## Results for crystals of space group C2/c: Debye temperature, Poisson's ratio, lattice parameter a and bulk modulus

Here are 6 crystals of space group C2/c with their Debye temperature, Poisson's ratio, lattice parameter a and bulk modulus, calculated with PBE using VASP 6.6.1.

| crystal | elastic Debye temperature (K) | Poisson's ratio | a (Å) | bulk modulus (GPa) |
|---|---|---|---|---|
| BaS2 | 207 | 0.32 | 9.314 | 34.81 |
| Hg2As3I | 156 | 0.30 | 8.518 | 32.67 |
| Li2PbO2 | 191 | 0.35 | 7.577 | 33.36 |
| NaSbO2 | 257 | 0.25 | 7.552 | 29.71 |
| KMnS2 | 236 | 0.29 | 7.116 | 22.85 |
| PtP2 | 383 | 0.26 | 7.045 | 129.74 |

Of all the crystals here, Li2PbO2 has the highest Poisson's ratio (0.35) and NaSbO2 the lowest (0.25). Crystals with a higher Debye temperature mostly have a lower Poisson's ratio, though not in every case. Against this, BaS2 has a higher Debye temperature than Hg2As3I (207 K against 156 K), while its Poisson's ratio is higher: 0.32 against 0.30.